Data set on crystals of space group P-3m1: minimum direct gaps

For 9 crystals of space group P-3m1, the minimum direct gaps were computed with PBE using FLEUR MaX-R8.1, and the results are collected in the following table. Prior to these calculations, the structures had been relaxed using r2SCAN. Unlike the other columns, the mean atomic mass is obtained directly from the composition.

```
crystal,mean atomic mass (u),minimum direct gap (eV)
Y2O3,45,4.5
Sc2InN3,41,2.1
Hf2TiO6,56,2.0
ZrHf2O6,60,3.7
Nb2SnO6,45,1.4
Sc2O3,28,3.9
KAgBr2,77,2.4
Hf2SnO6,64,3.2
Mg2ZnO3,27,3.3
```

Of the crystals listed, Y2O3 has the largest minimum direct gap, 4.5 eV, and Nb2SnO6 has the smallest minimum direct gap, 1.4 eV. Within this set, the mean atomic mass cannot be inferred from the minimum direct gap in any clear way.